**Calculated mean nearest-neighbour distance and density of crystals of space group Pnma**

For each of 15 crystals of space group Pnma, the table records the mean nearest-neighbour distance and density as calculated with PET-OMat-S in UPET.

\begin{tabular}{lrr}
\hline
crystal & mean nearest-neighbour distance (Å) & density (g/cm³) \\
\hline
Ca2Pb & 3.25 & 4.829 \\
Sc2Se3 & 2.76 & 5.062 \\
ScNiP & 2.43 & 5.316 \\
NaSbO3 & 2.07 & 5.424 \\
LaInO3 & 2.23 & 6.926 \\
GaInO3 & 2.04 & 7.005 \\
CoNiSi & 2.30 & 7.469 \\
Fe2NiB & 2.06 & 7.793 \\
ZrRuP & 2.52 & 8.032 \\
CoMoSi & 2.36 & 8.033 \\
SrHgO2 & 2.32 & 8.071 \\
LaLuO3 & 2.24 & 8.184 \\
FeMoP & 2.29 & 8.334 \\
HfMoSi & 2.59 & 10.075 \\
InPd2 & 2.76 & 10.649 \\
\hline
\end{tabular}

Within this set, knowing the density of a crystal says little about its mean nearest-neighbour distance. In this table the largest mean nearest-neighbour distance belongs to Ca2Pb (3.25 Å) and the smallest to GaInO3 (2.04 Å).